Crystals that contain germanium and their calculated band gaps

For 14 crystals that contain germanium we calculated the band gaps with LAK in VASP 6.6.1, and the table collects the results. The geometry of each crystal comes from an earlier relaxation with HSE06. Keep in mind that the mean atomic mass comes from the formula, not from the calculations.

| crystal | structure | mean atomic mass (u) | band gap (eV) |
|---|---|---|---|
| ZnGeSb2 | I-42d | 95.38 | 0.3 |
| Lu4GeSnTe2 | I-4 | 143.30 | 0.6 |
| Lu2GeTe | I-42d | 137.54 | 0.8 |
| MgGeSb2 | I-42d | 85.11 | 0.9 |
| ZnGeAs2 | I-42d | 71.96 | 1.0 |
| Cd4SiGe3As4P4 | P1 | 69.95 | 1.3 |
| MgGeAs2 | I-42d | 61.69 | 1.6 |
| Cd2SiGeAs2P2 | P1 | 67.17 | 1.6 |
| Cd4SiGeO8 | P2/m | 48.45 | 1.7 |
| Cd4Si3GeAs4P4 | P1 | 64.38 | 1.7 |
| ZnGeP2 | I-42d | 49.99 | 1.8 |
| SiGe6O8 | F-43m | 39.46 | 2.9 |
| ZrGeO4 | I4_1/a | 37.98 | 4.9 |
| BaGeF6 | R-3m | 40.49 | 7.1 |

- Roughly speaking, the crystals with the higher mean atomic mass are the ones with the smaller band gap, though there are exceptions.
- One pair that breaks the pattern is Lu4GeSnTe2 and ZnGeSb2. The mean atomic mass of Lu4GeSnTe2 is 143.30 u and that of ZnGeSb2 is 95.38 u, yet the band gap of Lu4GeSnTe2, 0.6 eV, is larger than the 0.3 eV of ZnGeSb2.
- Going down a group gives a clean trend here: ZnGeP2 1.8 eV, ZnGeAs2 1.0 eV, ZnGeSb2 0.3 eV. The band gap goes down each time.
- The band gap is largest for BaGeF6 (7.1 eV) and smallest for ZnGeSb2 (0.3 eV).

Whether all of these crystals can be made is not something these calculations show. Some exist only on paper.